Listed below are 9 films with (100) faces. For each, the band gap, electron affinity and ionisation energy were calculated with WC, using SIESTA. These calculations start from structures relaxed with r2SCAN.

```
crystal          crystal structure    film  band gap (eV)  electron affinity (eV)  ionisation energy (eV)
CsAuBr3(100)                I4/mmm   7.6 Å            1.3                     5.1                     6.4
Sr2GaSbO6(100)                I4/m   8.3 Å            1.1                     4.7                     5.8
Mg4ZnO5(100)                  C2/m   4.3 Å            0.5                     3.6                     4.1
Ga5As3P2(100)                 Imm2   3.9 Å            1.8                     3.5                     5.3
Cd6TeS5(100)                    C2  18.9 Å            1.2                     4.4                     5.6
GaIn4As5(100)                  I-4   9.5 Å            0.8                     3.7                     4.5
In3As2P(100)                  Imm2   4.3 Å            1.7                     3.5                     5.2
MgCd2S3(100)                Pmn2_1   4.1 Å            2.8                     3.5                     6.3
AlIn2SbAs2(100)               Imm2   8.5 Å            1.0                     3.8                     4.8
```

A higher ionisation energy tends to go with a larger band gap. The rule does not hold for every pair. Sr2GaSbO6(100) and In3As2P(100) go against this tendency. Sr2GaSbO6(100) has the higher ionisation energy of the two (5.8 eV against 5.2 eV). Yet its band gap is smaller (1.1 eV against 1.7 eV). The largest band gap in the table belongs to MgCd2S3(100), at 2.8 eV. The smallest belongs to Mg4ZnO5(100), at 0.5 eV.